Listed here are 13 point defects in crystals that contain oxygen together with their maximum atomic spin moment, substitution energy, distance to the site's neighbours and gap between filled and empty levels, which were computed with r2SCAN using the unnamed code.

| crystal | crystal structure | defect | max. spin moment of an atom (μB) | substitution energy (eV) | mean distance to neighbours (Å) | gap between filled and empty levels (eV) |
|---|---|---|---|---|---|---|
| HfO2 | P4_2/nmc | Gd-doped, cell of 24 atoms | 6.816 | 2.91 | 2.305 | 0.00 |
| SrTiO3 | I4/mcm | Gd-doped, cell of 40 atoms | 6.642 | 3.81 | 2.167 | 0.00 |
| LaAlO3 | R-3c | Er-doped, cell of 40 atoms | 2.937 | 0.19 | 2.638 | 2.08 |
| Al2O3 | C2/m | Er-doped, cell of 60 atoms | 2.931 | 0.80 | 2.039 | 2.92 |
| La2O3 | P-3m1 | V-doped, cell of 45 atoms | 1.445 | 3.63 | 2.550 | 1.45 |
| SiO2 | C2/c | Yb-doped, cell of 36 atoms | 1.121 | 3.36 | 2.024 | 0.36 |
| TiO2 | rutile | Mo-doped, cell of 48 atoms | 0.915 | 4.11 | 2.003 | 0.30 |
| ZrO2 | P2_1/c | Zn-doped, cell of 24 atoms | 0.705 | 10.93 | 2.200 | 0.34 |
| Y2O3 | Ia-3 | Pd-doped, cell of 40 atoms | 0.574 | 9.51 | 2.197 | 1.19 |
| CaCdC2O6 | R-3 | Ag-doped, cell of 40 atoms | 0.399 | 7.94 | 2.338 | 0.00 |
| Na2BiSbO4 | C2 | N-doped, cell of 32 atoms | 0.313 | 4.58 | 2.240 | 0.74 |
| Ta2O5 | C2/c | Ce-doped, cell of 42 atoms | 0.170 | 2.16 | 2.235 | 0.02 |
| MgSiO3 | R-3 | Ga-doped, cell of 40 atoms | 0.098 | 5.21 | 1.955 | 0.00 |

No consistent pattern links the distance to the site's neighbours to the maximum atomic spin moment among the crystals listed. Of all the crystals in the table, Er-doped LaAlO3 shows the largest distance to the site's neighbours (2.638 Å) and Ga-doped MgSiO3 the smallest (1.955 Å).

The defects are neutral, and their energies refer to atoms exchanged with the pure elements.